**Calculated electron affinity, ionisation energy and band gap of films that contain magnesium**

The table below lists the electron affinity, ionisation energy and band gap of 10 films that contain magnesium, all calculated with r2SCAN in VASP 6.6.1. These calculations start from structures previously relaxed with PBEsol.

```
crystal	crystal structure	film	electron affinity (eV)	ionisation energy (eV)	band gap (eV)
MgSe(11-20)	wurtzite	4.2 Å	3.009	6.7	3.7
CaMgO4(001)	P2_1/c	10.3 Å	1.119	4.8	3.7
Mg3Te2S(11-20)	P3m1	6.5 Å	3.089	5.9	2.8
MgCdSeS(11-20)	R3m	8.3 Å	3.702	6.4	2.7
MgHfTiO5(001)	C2/m	10.1 Å	3.721	5.9	2.2
MgCdSe2(110)	Pmn2_1	7.6 Å	4.340	5.7	1.4
KMgSb(10-10)	P6_3mc	8.3 Å	1.503	2.6	1.1
MgSiAs2(110)	I-42d	10.5 Å	4.281	5.4	1.1
Mg2SeS(11-20)	R-3m	5.6 Å	3.828	4.8	1.0
Mg3NiC4(010)	Immm	4.3 Å	3.272	4.0	0.7
```

The ionisation energy is highest for MgSe(11-20) (6.7 eV) and lowest for KMgSb(10-10) (2.6 eV). As a rule, crystals with a higher ionisation energy also tend to have a larger band gap, though the tendency is not strict. Compare MgHfTiO5(001) with CaMgO4(001). Although MgHfTiO5(001) has the higher ionisation energy (5.9 eV versus 4.8 eV), its band gap of 2.2 eV is smaller than that of CaMgO4(001), which is 3.7 eV.